Calculated maximum gap near the Fermi level, distance to the site's neighbours and maximum atomic spin moment for bismuth-doped crystals that contain oxygen

This covers 7 bismuth-doped crystals that contain oxygen. For each one the table gives maximum gap near the Fermi level, distance to the site's neighbours and maximum atomic spin moment, calculated with PBEsol in GPAW.

| crystal | crystal structure | defect | max. gap near the Fermi level (eV) | mean distance to neighbours (Å) | max. spin moment of an atom (μB) |
|---|---|---|---|---|---|
| MnGeO3 | R-3 | Bi-doped, cell of 40 atoms | 0.729 | 2.29 | 4.3 |
| SiGe3O8 | C2/m | Bi-doped, cell of 36 atoms | 0.810 | 2.13 | 0.2 |
| Mg2TiSiO6 | R3 | Bi-doped, cell of 40 atoms | 1.556 | 2.18 | 0.2 |
| TiGeO3 | – | Bi-doped, sheet, cell of 30 atoms | 1.638 | 2.09 | 0.1 |
| ZrO2 | Ccce | Bi-doped, +2% biaxial strain in the (110) plane, cell of 24 atoms | 2.913 | 2.21 | 0.2 |
| K2CdSe2O6 | R-3m | Bi-doped, cell of 44 atoms | 3.393 | 2.00 | 0.1 |
| SiO2 | P4_12_12 | Bi-doped, cell of 24 atoms | 4.010 | 2.10 | 0.2 |

There is a rough trend. A larger maximum atomic spin moment mostly comes with a larger distance to the site's neighbours. Bi-doped K2CdSe2O6 has the smallest distance to the site's neighbours here, 2.00 Å. At the other end is Bi-doped MnGeO3, with 2.29 Å.